## Survey of films with (010) faces: surface energy, minimum direct gap and mean nearest-neighbour distance

The table lists the surface energy, minimum direct gap and mean nearest-neighbour distance of 9 films with (010) faces, all calculated with PBEsol in the unnamed code.

| crystal | crystal structure | film | surface energy (J/m²) | minimum direct gap (eV) | mean nearest-neighbour distance (Å) |
|---|---|---|---|---|---|
| MgZnO2(010) | C2/m | 4.5 Å | 2.054 | 0.238 | 2.0225 |
| TlAgSe(010) | Pnma | 6.9 Å | 0.318 | 0.763 | 2.7152 |
| SrS3(010) | Aea2 | 8.1 Å | 0.294 | 1.420 | 2.2918 |
| Zn2CdHg2Te5(010) | Imm2 | 4.5 Å | 0.205 | 1.504 | 2.6503 |
| ZnGaAgSe3(010) | Cm | 8.0 Å | 0.311 | 1.516 | 2.4079 |
| AlGaIn2P4(010) | Cm | 8.0 Å | 0.774 | 1.612 | 2.3881 |
| NbGaO4(010) | Cmmm | 10.0 Å | 0.361 | 1.692 | 1.9479 |
| Mg2CdSeS2(010) | Cmc2_1 | 3.6 Å | 0.403 | 2.933 | 2.4019 |
| BaMgF4(010) | Cmc2_1 | 21.9 Å | 0.322 | 6.701 | 2.0762 |

- The largest minimum direct gap belongs to BaMgF4(010) (6.701 eV), the smallest minimum direct gap to MgZnO2(010) (0.238 eV).
- The minimum direct gap does not follow the mean nearest-neighbour distance in any clear way within this set.
- A mean minimum direct gap of 3.291 eV holds for the 3 crystals that contain magnesium, against 1.418 eV for the rest.